The net spin moment per atom and density of states near the Fermi level of crystals that contain nickel

The table below gives the net spin moment per atom and density of states near the Fermi level of 16 crystals that contain nickel, calculated with WC in SIESTA. The column of mean atomic mass follows directly from each formula rather than from the calculations.

\begin{tabular}{lrrrr}
\hline
crystal & structure & net moment per atom (μB) & mean atomic mass (u) & DOS within 0.2 eV of the Fermi level (states/eV per atom) \\
\hline
InNi4Bi & F-43m & 0.0 & 93 & 0.667 \\
NiCu & C2 & 0.1 & 61 & 1.126 \\
NiAgO2 & R-3m & 0.2 & 50 & 0.561 \\
NiCu2Ru & P4/mmm & 0.4 & 72 & 1.382 \\
CoNi2 & P-3m1 & 1.0 & 59 & 1.165 \\
MnInNi2 & Heusler & 1.1 & 72 & 0.665 \\
FeNi3 & Pmmm & 1.1 & 58 & 1.017 \\
CoNi & R-3m & 1.2 & 59 & 1.079 \\
FeCoNiPd & P2/m & 1.4 & 70 & 0.910 \\
FeCoNiPd & Pmmm & 1.4 & 70 & 0.766 \\
MnFeCo3Ni3 & R-3m & 1.4 & 58 & 1.117 \\
FeNi & WC type & 1.6 & 57 & 0.821 \\
FeNi & R-3m & 1.6 & 57 & 0.843 \\
Fe2Ni & cubic Laves & 1.6 & 57 & 0.793 \\
Fe2Ni & I4/mmm & 1.9 & 57 & 0.768 \\
MnNi & CsCl type & 2.2 & 57 & 0.750 \\
\hline
\end{tabular}

Within this set of crystals, the density of states near the Fermi level cannot be read off from the mean atomic mass.